Each row of the table is one of 19 films with (110) faces, and the columns give the ionisation energy, electron affinity and minimum direct gap. These values were obtained by calculation with PBE in GPAW 26.7.0. The geometry of each crystal comes from an earlier relaxation with PBEsol, a separate method.

| crystal | crystal structure | film | ionisation energy (eV) | electron affinity (eV) | minimum direct gap (eV) |
|---|---|---|---|---|---|
| NaC(110) | I4_1/acd | 11.8 Å | 4.9 | 1.71 | 3.211 |
| NaCl(110) | rock salt | 21.8 Å | 6.2 | 1.82 | 4.424 |
| ZrNF(110) | half-Heusler | 3.6 Å | 5.6 | 2.08 | 3.620 |
| NaBr(110) | rock salt | 16.7 Å | 6.0 | 2.24 | 3.712 |
| MgSiN2(110) | – | 10 Å, Mg at the surface | 5.3 | 2.64 | 2.849 |
| SrCaPBr(110) | – | 9 Å, Ca at the surface | 3.3 | 2.67 | 0.626 |
| Mg2Si3GeN6(110) | – | 10 Å, Ge at the surface | 5.4 | 3.22 | 2.547 |
| SiC(110) | zinc blende | 13.9 Å, H-capped | 5.0 | 3.30 | 1.787 |
| ZrSiO4(110) | I4_1/amd | 9.4 Å | 7.8 | 3.50 | 4.431 |
| Ga2InAs3(110) | Cmc2_1 | 8.0 Å | 5.1 | 3.75 | 1.349 |
| TiPdSi(110) | half-Heusler | 10.3 Å | 4.1 | 3.97 | 0.203 |
| HfTiO4(110) | Pmc2_1 | 7.1 Å | 7.5 | 4.07 | 3.443 |
| GaN(110) | zinc blende | 7.9 Å | 5.8 | 4.16 | 1.734 |
| AlGaInAs3(110) | C222_1 | 16.5 Å | 4.6 | 4.21 | 0.408 |
| Hg2TeSe(110) | Pmc2_1 | 7.7 Å | 5.0 | 4.29 | 0.702 |
| CdS(110) | zinc blende | 10.3 Å | 5.9 | 4.33 | 1.603 |
| MgCdS2(110) | P4/mmm | 13.3 Å | 4.8 | 4.54 | 1.239 |
| PtSnS4(110) | Imma | 7.6 Å | 5.7 | 5.22 | 0.535 |
| TiO2(110) | P4_2/mnm | 13.0 Å | 7.4 | 5.26 | 2.128 |

Scanning the minimum direct gap column, you will find the largest value for ZrSiO4(110), at 4.431 eV, and the smallest for TiPdSi(110), at 0.203 eV. There is a tendency here, though not a strict law. A higher ionisation energy generally goes with a larger minimum direct gap. The trend breaks for PtSnS4(110) and NaC(110): PtSnS4(110) has a higher ionisation energy (5.7 eV, against 4.9 eV for NaC(110)), but the minimum direct gap of PtSnS4(110) is smaller, at 0.535 eV against 3.211 eV. Splitting the table helps here. Crystals that contain sodium, 3 in all, average 3.782 eV in minimum direct gap, and the rest average 1.825 eV. ZrNF(110) and PtSnS4(110) have nearly the same ionisation energy, 5.6 eV and 5.7 eV, but clearly different minimum direct gap: 3.620 eV against 0.535 eV.